## Gap between filled and empty levels and distance to the site's neighbours in vanadium-doped crystals, computed values

The table lists gap between filled and empty levels and distance to the site's neighbours for 12 vanadium-doped crystals, all calculated at the r2SCAN level with the unnamed plane-wave code.

```
crystal  crystal structure                            defect  gap between filled and empty levels (eV)  mean distance to neighbours (Å)
ScNbO4                P2/c         V-doped, cell of 48 atoms                                       3.0                           1.9242
PbTiO3                P4mm         V-doped, cell of 40 atoms                                       1.2                           1.9043
ZrO2                P2_1/c         V-doped, cell of 24 atoms                                       1.1                           2.1291
NbBr2O                   –  V-doped, sheet, cell of 32 atoms                                       1.1                           1.8413
BaZrO3              I4/mcm         V-doped, cell of 40 atoms                                       1.0                           1.9930
MgSiN2              Pna2_1         V-doped, cell of 32 atoms                                       0.8                           1.8684
HfO2              P4_2/nmc         V-doped, cell of 48 atoms                                       0.8                           1.8243
Ge3N4                 P31c         V-doped, cell of 28 atoms                                       0.4                           1.8584
Ag2WSe4                  –  V-doped, sheet, cell of 28 atoms                                       0.0                           2.3165
WSi2                P6_222         V-doped, cell of 27 atoms                                       0.0                           2.5776
WO3                 P4/nmm         V-doped, cell of 32 atoms                                       0.0                           1.8332
Ta2NbN3                R32         V-doped, cell of 24 atoms                                       0.0                           2.2011
```

At 2.5776 Å, the distance to the site's neighbours of V-doped WSi2 is the largest in the set, while V-doped HfO2 sits at the bottom with 1.8243 Å. The gap between filled and empty levels and the distance to the site's neighbours do not follow each other in any clear way here. Splitting the table, the 3 crystals that contain tungsten give a mean distance to the site's neighbours of 2.2424 Å, and the remaining ones 1.9493 Å.